For 7 selenium-doped crystals, the maximum atomic spin moment and substitution energy were calculated with PBE in the unnamed code and are given in the table.

| crystal | crystal structure | defect | max. spin moment of an atom (μB) | substitution energy (eV) |
|---|---|---|---|---|
| K2GeAs2 | Ibam | Se-doped, cell of 30 atoms | 0.1 | -0.5 |
| BaSrCa2N2Cl2 | R3m | Se-doped, cell of 32 atoms | 0.3 | 1.8 |
| AuBr | Fddd | Se-doped, +2% biaxial strain in the (110) plane, cell of 32 atoms | 0.3 | 0.9 |
| Cs2RbF3 | Fmmm | Se-doped, −1.2% biaxial strain in the (110) plane, cell of 30 atoms | 0.7 | 5.0 |
| CrSb2 | Pnnm | Se-doped, cell of 24 atoms | 2.8 | -0.7 |
| Fe2TeO6 | P4_2/mnm | Se-doped, cell of 36 atoms | 3.5 | 1.8 |
| MnCd2S3 | P3m1 | Se-doped, cell of 24 atoms | 4.2 | 0.2 |

Of all entries, Se-doped MnCd2S3 has the largest maximum atomic spin moment (4.2 μB) and Se-doped K2GeAs2 the smallest maximum atomic spin moment (0.1 μB). In this set, the substitution energy does not follow the maximum atomic spin moment in any clear way.